Computed band gap and volume per atom of crystals that contain indium

Below are PBE+U values of band gap and volume per atom for 6 crystals that contain indium, obtained with VASP. The mean atomic mass requires no calculation beyond the formula.

```
crystal             band gap (eV)  mean atomic mass (u)  volume per atom (Å³)
Al2InCuO4 (P-6m2)             0.0                    37                11.173
NaMn2InS4 (I-42m)             2.3                    47                25.139
Ga2InCuO4 (P-6m2)             0.0                    48                12.309
NaMn2InSe4 (I-42m)            1.8                    70                29.110
InCuSeS (Cc)                  0.3                    72                23.670
NaMn2InTe4 (I-42m)            1.7                    95                36.407
```

- Where the band gap is larger, the volume per atom is usually larger too.
- One departure: NaMn2InS4 exceeds NaMn2InTe4 in band gap (2.3 eV against 1.7 eV), while its volume per atom of 25.139 Å³ is smaller than the 36.407 Å³ of NaMn2InTe4.
- In the series NaMn2InS4 2.3 eV, NaMn2InSe4 1.8 eV, NaMn2InTe4 1.7 eV, the band gap decreases steadily.
- The mean band gap is 1.9 eV for the 3 crystals that contain sodium and 0.1 eV for all others.

Calculations of this kind cannot confirm that every crystal here can be made. Some exist only on paper.